# Crystals of the WC type: density of states near the Fermi level and lattice parameter a

Below are density of states near the Fermi level and lattice parameter a for 13 crystals of the WC type. Every value comes from PBEsol calculations done in the unnamed code.

| crystal | DOS within 0.2 eV of the Fermi level (states/eV per atom) | a (Å) |
|---|---|---|
| ZrTe | 0.14 | 3.736 |
| AgSb | 0.40 | 3.355 |
| TiCo | 1.37 | 2.821 |
| InPd | 0.44 | 3.156 |
| TiS | 0.19 | 3.221 |
| HfTe | 0.12 | 3.688 |
| HfS | 0.07 | 3.357 |
| CoAg | 1.14 | 2.665 |
| MnCo | 1.29 | 2.437 |
| MoB | 0.89 | 2.938 |
| RuSi | 0.57 | 2.895 |
| HfSe | 0.09 | 3.473 |
| LuTe | 0.98 | 3.949 |

Set side by side, density of states near the Fermi level and lattice parameter a mostly run against each other, a higher density of states near the Fermi level going with a smaller lattice parameter a. Not every pair follows the tendency. The density of states near the Fermi level of LuTe is higher than that of TiS (0.98 states/eV per atom versus 0.19 states/eV per atom), while its lattice parameter a of 3.949 Å is larger than the 3.221 Å of TiS. Looking down the lattice parameter a column, the values run from 2.437 Å for MnCo to 3.949 Å for LuTe.